For 7 crystals of three elements, the density and volume per atom were calculated with PBE in GPAW. The results follow. Unlike the other columns, the mean atomic mass requires no calculation, only the formula.

```
crystal	structure	mean atomic mass (u)	density (g/cm³)	volume per atom (Å³)
Sc2AgS4	I4/mmm	47	3.53	21.937
Ti3AlB	Pm-3m	36	3.87	15.553
GeSnS2	R-3m	64	4.74	22.367
BaHfH6	R-3m	40	7.22	9.251
CsAuBr3	C2/m	114	5.08	37.206
Sn4Se3S	Pm-3m	93	5.71	27.036
InBiO2	P6_3/mmc	89	7.52	19.644
```

The volume per atom and the mean atomic mass broadly increase together across the table. The trend does not hold for Sc2AgS4 against InBiO2. Although Sc2AgS4 has a larger volume per atom, 21.937 Å³ compared with 19.644 Å³, its mean atomic mass of 47 u is lower than the 89 u of InBiO2. Of all entries, CsAuBr3 has the largest volume per atom, at 37.206 Å³. BaHfH6 has the smallest, at 9.251 Å³.